## Fluorine interstitials: maximum atomic spin moment and maximum gap near the Fermi level

The table covers 16 fluorine interstitials. For each one it lists the maximum atomic spin moment and maximum gap near the Fermi level, as calculated in VASP 6.6.1 with r2SCAN.

\begin{tabular}{lrrrr}
\hline
crystal & crystal structure & defect & max. spin moment of an atom (μB) & max. gap near the Fermi level (eV) \\
\hline
WMoO6 & P4mm & F interstitial, cell of 33 atoms & 0.658 & 0.98 \\
Sc4AlInN6 & C2/m & F interstitial, cell of 49 atoms & 0.477 & 0.80 \\
CsF & rock salt & F interstitial, cell of 33 atoms & 0.249 & 6.18 \\
MgO & rock salt & F interstitial, cell of 55 atoms & 0.625 & 2.70 \\
ZrHfGe2O8 & I-4 & F interstitial, cell of 25 atoms & 0.262 & 3.77 \\
CsCl & CsCl type & F interstitial, cell of 33 atoms & 0.390 & 4.57 \\
La2O3 & P-3m1 & F interstitial, cell of 31 atoms & 0.105 & 4.44 \\
ZrGeO4 & P4/nbm & F interstitial, cell of 25 atoms & 0.067 & 4.11 \\
ScAl2N3 & Cm & F interstitial, cell of 37 atoms & 0.446 & 2.99 \\
ZnF2 & P4\_2/mnm & F interstitial, cell of 25 atoms & 0.448 & 3.20 \\
Nb2O5 & Pbam & F interstitial, cell of 29 atoms & 0.733 & 1.77 \\
KZnF3 & cubic perovskite & F interstitial, cell of 36 atoms & 0.072 & 4.87 \\
ZnAl3GaCdO8 & R3m & F interstitial, cell of 29 atoms & 0.573 & 1.84 \\
Ga3AsN2 & Cmc2\_1 & F interstitial, cell of 37 atoms & 0.283 & 0.57 \\
MgZnO2 & R-3m & F interstitial, cell of 29 atoms & 0.449 & 1.92 \\
NaLi3S2 & Fd-3m & F interstitial, cell of 25 atoms & 0.118 & 3.66 \\
\hline
\end{tabular}

If we sort the table by maximum gap near the Fermi level, the F interstitial in CsF comes out on top with 6.18 eV and the F interstitial in Ga3AsN2 at the bottom with 0.57 eV. Here maximum atomic spin moment and maximum gap near the Fermi level tend to go in opposite directions: where the maximum atomic spin moment is larger, the maximum gap near the Fermi level is mostly smaller. The tendency does not hold everywhere. Take the F interstitial in MgO and the F interstitial in Ga3AsN2: the F interstitial in MgO has the larger maximum atomic spin moment, 0.625 μB against 0.283 μB, but its maximum gap near the Fermi level of 2.70 eV is larger than the 0.57 eV of the F interstitial in Ga3AsN2. The F interstitial in CsF and the F interstitial in ZrGeO4 form another exception. The F interstitial in CsF has the larger maximum atomic spin moment (0.249 μB against 0.067 μB), yet its maximum gap near the Fermi level is larger, with 6.18 eV compared with 4.11 eV for the F interstitial in ZrGeO4.